Here you will find 6 crystals with the hcp structure with their shear modulus, mean nearest-neighbour distance, Debye temperature and lattice parameter c, each value calculated using CHGNet 0.3.0 as implemented in the chgnet package.

| crystal | shear modulus (GPa) | mean nearest-neighbour distance (Å) | elastic Debye temperature (K) | c (Å) |
|---|---|---|---|---|
| Zr | 9.27 | 3.212 | 142.0 | 5.2510 |
| Al | 11.78 | 2.827 | 276.2 | 4.8027 |
| Ti | 9.15 | 2.890 | 185.3 | 4.6866 |
| Ru | 45.47 | 2.670 | 273.2 | 4.3038 |
| Ni | 79.48 | 2.475 | 448.4 | 4.0472 |
| Co | 33.67 | 2.481 | 292.4 | 4.0394 |

The highest shear modulus in the table belongs to Ni, at 79.48 GPa. At the other end, Ti has the lowest shear modulus, at 9.15 GPa. Looking down the table, you will see that a lower shear modulus mostly comes with a larger mean nearest-neighbour distance, although not in every case. There are exceptions, Zr among them. Its mean nearest-neighbour distance (3.212 Å) is larger than that of Ti (2.890 Å), while its shear modulus (9.27 GPa) is higher than that of Ti (9.15 GPa).